The density, net spin moment per atom and volume per atom of 10 crystals of space group I4/mmm were calculated with r2SCAN in VASP 6.6.1, and the results are collected in the following table.

```
crystal      density (g/cm³)  net moment per atom (μB)  volume per atom (Å³)
CrN                    6.090                      0.00                   9.0
BaMnSb2                5.835                      0.00                  31.0
Ca3Ru2O7               4.880                      0.34                  12.3
Sr3Ru2O7               6.056                      0.34                  13.2
Ba3Ru2O7               6.970                      0.36                  14.4
NbCrF6                 3.147                      0.38                  17.1
VAg8                   9.755                      0.40                  17.3
Nd2NiO4                7.568                      0.87                  12.9
Co3Ni2Pt2             13.300                      1.13                  12.2
Fe12CoNiPt2            9.955                      2.39                  12.3
```

Net spin moment per atom and density are positively correlated in this set: crystals whose net spin moment per atom is larger mostly have a higher density. The trend does not hold for NbCrF6 and CrN. Although the net spin moment per atom of NbCrF6, 0.38 μB, is larger than that of CrN, 0.00 μB, the density of NbCrF6 (3.147 g/cm³) is lower than that of CrN (6.090 g/cm³). The 3 crystals that contain nickel have a mean net spin moment per atom of 1.46 μB, compared with 0.26 μB for the others.